The table below gives the work function and density of states near the Fermi level of 11 sheets that contain sulfur. I calculated all values with LDA in Quantum ESPRESSO. The structures used here had previously been relaxed with PBE+D3(BJ).

| crystal | form | work function (eV) | DOS within 0.2 eV of the Fermi level (states/eV per atom) |
|---|---|---|---|
| HfMoS4 | 2 layers | 6.40 | 0.52 |
| TiMoS4 | 2 layers | 6.39 | 0.56 |
| NbS2 | 5 layers | 6.34 | 0.86 |
| VMoS4 | 2 layers | 6.23 | 0.54 |
| TaS2 | 4 layers | 6.21 | 0.74 |
| TiS2 | 5 layers | 6.09 | 0.20 |
| VS2 | 2 layers | 5.78 | 0.69 |
| Ta2SiS2 | 2 layers | 5.31 | 0.36 |
| TaNbSe2S2 | single layer | 5.24 | 0.54 |
| VSeS | 3 layers | 5.20 | 0.75 |
| ReMoS4 | single layer | 4.77 | 0.50 |

The work function ranges from 4.77 eV for ReMoS4 to 6.40 eV for HfMoS4. Sorting the crystals by work function does not bring their densities of states near the Fermi level into any recognizable pattern. TiMoS4 and NbS2 have nearly the same work function (6.39 eV and 6.34 eV), yet their densities of states near the Fermi level differ clearly: 0.56 states/eV per atom against 0.86 states/eV per atom.